Crystals of two elements: minimum direct gap and density

The table below lists the minimum direct gap and density of 9 crystals of two elements, calculated with r2SCAN in the unnamed code.

```
crystal  structure  minimum direct gap (eV)  density (g/cm³)
AuO         P2_1/c                      0.7           11.985
RuP3           P-1                      1.3            5.263
Cs2O      P6_3/mmc                      1.8            5.070
CsF      rock salt                      6.2            4.643
ZrS2        P2_1/c                      1.4            4.151
MgO      CsCl type                      4.5            3.707
BN        wurtzite                      9.0            3.495
SiO2        P2_1/c                      6.5            2.592
AlP       P4_2/mnm                      2.2            2.238
```

At the top of the range for density is AuO, with 11.985 g/cm³. At the bottom is AlP, with 2.238 g/cm³. The density and the minimum direct gap broadly move in opposite directions. A crystal with a higher density will usually have a smaller minimum direct gap, though not always. CsF and AlP go against this tendency. The density is higher for CsF (4.643 g/cm³) than for AlP (2.238 g/cm³), whereas the minimum direct gap of CsF, 6.2 eV, is larger than that of AlP, 2.2 eV.